Sulfur-doped crystals, gap between filled and empty levels, substitution energy, change in volume per atom and distance to the site's neighbours

The table below holds the gap between filled and empty levels, substitution energy, change in volume per atom and distance to the site's neighbours for 8 sulfur-doped crystals. All values are computed with r2SCAN+D4 in the unnamed plane-wave code.

```
crystal     crystal structure                     defect  gap between filled and empty levels (eV)  substitution energy (eV)  change in volume (%)  mean distance to neighbours (Å)
Al2CuAgTe4                I-4  S-doped, cell of 32 atoms                                     1.561                      -0.8                  -2.3                           2.3836
Cu3PSe4                Pmn2_1  S-doped, cell of 32 atoms                                     0.444                      -0.4                  -1.1                           2.2348
Sr5TeSe4                 I4/m  S-doped, cell of 40 atoms                                     2.507                      -0.2                  -0.5                           3.0997
SiC                       R3m  S-doped, cell of 70 atoms                                     0.000                       4.1                   1.5                           2.2021
B3PC6N2                    P1  S-doped, cell of 48 atoms                                     0.000                       4.5                   3.2                           1.8257
Ca2Ga2O5                 Ima2  S-doped, cell of 36 atoms                                     2.509                       4.1                   4.4                           2.2435
ZnAl2O4                spinel  S-doped, cell of 28 atoms                                     3.639                       4.9                   4.6                           2.2179
Ca3SiO                   Imma  S-doped, cell of 30 atoms                                     0.534                       3.4                   5.8                           2.5889
```

Of all the crystals here, S-doped Ca3SiO has the largest change in volume per atom (5.8 %) and S-doped Al2CuAgTe4 the smallest change in volume per atom (-2.3 %). Most crystals with a larger change in volume per atom also come out with a higher substitution energy. Compare S-doped Ca3SiO with S-doped B3PC6N2. With 5.8 % against 3.2 %, S-doped Ca3SiO has a larger change in volume per atom, yet its substitution energy of 3.4 eV is lower than the 4.5 eV of S-doped B3PC6N2. The 3 crystals that contain oxygen have a mean change in volume per atom of 4.9 %, the others one of 0.2 %. For the defects, the charge is zero and the reference for exchanged atoms is the pure elements.